### Crystals that contain nitrogen: longitudinal speed of sound and volume per atom

Each of the 8 crystals that contain nitrogen in the table was calculated with PET-MAD-S 1.6 in UPET, and the table gives the resulting longitudinal speed of sound and volume per atom.

| crystal | structure | longitudinal speed of sound (km/s) | volume per atom (Å³) |
|---|---|---|---|
| Al3P2N | P3m1 | 8.14 | 16.89 |
| Ta4CN | P-3 | 5.26 | 13.54 |
| In4Sb3N | P-4m2 | 3.74 | 28.89 |
| CaScGaN2 | R3m | 7.09 | 14.05 |
| Ti5C2N3 | R-3m | 9.71 | 9.82 |
| B4As2PN | R3m | 8.03 | 11.27 |
| Ti4VC2N3 | R3m | 9.36 | 9.60 |
| GeSn5N8 | R-3m | 6.73 | 12.65 |

The volume per atom ranges from 9.60 Å³ for Ti4VC2N3 to 28.89 Å³ for In4Sb3N. Crystals with a larger volume per atom tend to have a lower longitudinal speed of sound, though not in every case. The tendency does not hold for Al3P2N and GeSn5N8. Although the volume per atom of Al3P2N is larger (16.89 Å³ compared with 12.65 Å³), its longitudinal speed of sound of 8.14 km/s is higher than the 6.73 km/s of GeSn5N8. Among the 3 crystals that contain carbon, the volume per atom averages 10.99 Å³. For the remaining crystals, the average is 16.75 Å³.